# Calculated maximum gap near the Fermi level and distance to the site's neighbours across point defects in crystals that contain sulfur

Below are calculated maximum gap near the Fermi level and distance to the site's neighbours for 11 point defects in crystals that contain sulfur. The calculations used r2SCAN and ran in the unnamed plane-wave code.

| crystal | crystal structure | defect | max. gap near the Fermi level (eV) | mean distance to neighbours (Å) |
|---|---|---|---|---|
| La3SO3 | R-3 | As-doped, cell of 28 atoms | 0.7 | 3.0617 |
| Pb2SeS | P4/mmm | Al-doped, cell of 32 atoms | 0.7 | 2.7950 |
| BeCd5Se3S3 | P3m1 | Cl-doped, cell of 48 atoms | 0.9 | 2.7506 |
| Mg2InCuS4 | I-42m | Bi-doped, cell of 32 atoms | 0.5 | 2.7383 |
| Zn3TeSeS | P3m1 | Cl-doped, cell of 36 atoms | 0.6 | 2.6687 |
| Li2S | antifluorite | Zn-doped, cell of 48 atoms | 3.2 | 2.6038 |
| CdS | P6_3mc | 12.5% B | 1.0 | 2.4410 |
| SrCu2SiS4 | I-42m | In-doped, cell of 32 atoms | 1.4 | 2.4172 |
| LiAuS | Fddd | Zn-doped, cell of 24 atoms | 1.7 | 2.3817 |
| Ag2HgSiSe2S2 | C2 | Br-doped, cell of 32 atoms | 0.4 | 2.3064 |
| SnS2 | Fd-3m | C-doped, cell of 24 atoms | 0.6 | 2.2327 |

Knowing the distance to the site's neighbours of a crystal in this table tells you little about its maximum gap near the Fermi level. At the top for distance to the site's neighbours stands As-doped La3SO3, with 3.0617 Å. At the bottom stands C-doped SnS2, with 2.2327 Å.